Crystals that contain silicon, calculated formation energy, density and volume per atom

The table lists the formation energy, density and volume per atom of 10 crystals that contain silicon, calculated with MACE-MPA-0+D3(BJ) in MACE 0.3.16.

| crystal | structure | formation energy (eV/atom) | density (g/cm³) | volume per atom (Å³) |
|---|---|---|---|---|
| Si2GePb3Cl18 | R32 | -1.1965 | 3.081 | 31.2 |
| Ca3SiO | Imma | -1.6328 | 2.631 | 20.7 |
| SiO2 | P6_3/mmc | -2.9615 | 1.937 | 17.2 |
| Si2GeCO8 | P3 | -2.1377 | 2.666 | 14.0 |
| SiO2 | P3_121 | -3.0034 | 2.630 | 12.6 |
| In2Si2O7 | C2/m | -2.4765 | 4.913 | 12.2 |
| ZrSiO4 | P2_1/c | -3.0998 | 4.981 | 10.2 |
| HfSi2SnO8 | Imm2 | -2.7294 | 6.574 | 10.1 |
| ZrSiO4 | P4/nbm | -3.2158 | 5.083 | 10.0 |
| ZrSiO4 | R-3m | -2.6882 | 5.335 | 9.5 |

The largest volume per atom belongs to Si2GePb3Cl18, at 31.2 Å³. The smallest belongs to ZrSiO4 (R-3m), at 9.5 Å³. The density tends to be lower where the volume per atom is larger. Counterexample: Si2GePb3Cl18 and SiO2 (P3_121). Volume per atom: 31.2 Å³ and 12.6 Å³. Density: 3.081 g/cm³ and 2.630 g/cm³. So Si2GePb3Cl18 has the larger volume per atom and yet the higher density. Mean atomic mass: 57.85 u for Si2GePb3Cl18, 20.03 u for SiO2 (P3_121). Since density equals mean atomic mass over volume per atom, the heavier atoms of Si2GePb3Cl18 make it denser than SiO2 (P3_121) despite its larger volume per atom. For the 3 crystals that contain zirconium, the volume per atom averages 9.9 Å³. For the remaining crystals it averages 16.9 Å³. These calculations do not show whether all of these crystals can be made. Some of them exist only on paper.